# Densities of states near the Fermi level of crystals of space group Cm: calculated values

The table lists the densities of states near the Fermi level of 8 crystals of space group Cm, calculated with PBEsol in GPAW 26.7.0. No calculation is needed for the mean atomic mass, which follows from the formula.

```
crystal      DOS within 0.2 eV of the Fermi level (states/eV per atom)  mean atomic mass (u)
IrRu4                                                             0.78                 119.3
Nb2W2Mo                                                           0.50                 129.9
AlSb                                                              0.48                  74.4
TaNbN                                                             0.37                  96.0
Zn4Al5Au                                                          0.33                  59.3
Al5Ni2Cu3                                                         0.29                  44.3
CdAg2PbTeS3                                                       0.27                  94.9
AlMoB3                                                            0.07                  31.1
```

The density of states near the Fermi level and the mean atomic mass tend to rise together. Where the density of states near the Fermi level is higher, the mean atomic mass is mostly higher. Zn4Al5Au departs from the tendency relative to CdAg2PbTeS3: a higher density of states near the Fermi level (0.33 states/eV per atom against 0.27 states/eV per atom) with a lower mean atomic mass (59.3 u against 94.9 u).